Calculated distance to the site's neighbours and change in volume per atom of point defects in crystals that contain sulfur

This table covers 11 point defects in crystals that contain sulfur. For each, it gives the distance to the site's neighbours and change in volume per atom, calculated with rVV10 in the unnamed plane-wave code.

```
crystal     crystal structure                      defect  mean distance to neighbours (Å)  change in volume (%)
SnS2                   P6_3mc  Si-doped, cell of 24 atoms                           2.4167                  -2.5
Bi2Te2S                  R-3m  As-doped, cell of 35 atoms                           2.8587                  -1.6
Ga8Se5S3                 P3m1  Zn-doped, cell of 48 atoms                           2.4183                  -0.7
Ge8Se7S                    Pm  Br-doped, cell of 32 atoms                           2.9407                   0.0
GeSnS3                 P2_1/c  Se-doped, cell of 40 atoms                           2.4377                   0.4
Sb2S3                    Pnma  Se-doped, cell of 40 atoms                           2.7969                   0.6
Zr2Sn2SeS7               P3m1                    14.3% Br                           2.8285                   1.2
TiMoSe2S2                P3m1  Br-doped, cell of 24 atoms                           2.6826                   1.6
Sb2AsS2                  C2/m  Pb-doped, cell of 30 atoms                           2.9489                   1.9
WS2                  P6_3/mmc  Lu-doped, cell of 24 atoms                           2.5696                   3.3
MoS2                 P6_3/mmc   Y-doped, cell of 24 atoms                           2.6149                   4.2
```

We find no clear link between change in volume per atom and distance to the site's neighbours in these crystals. The change in volume per atom is largest for Y-doped MoS2, at 4.2 %, and smallest for Si-doped SnS2, at -2.5 %.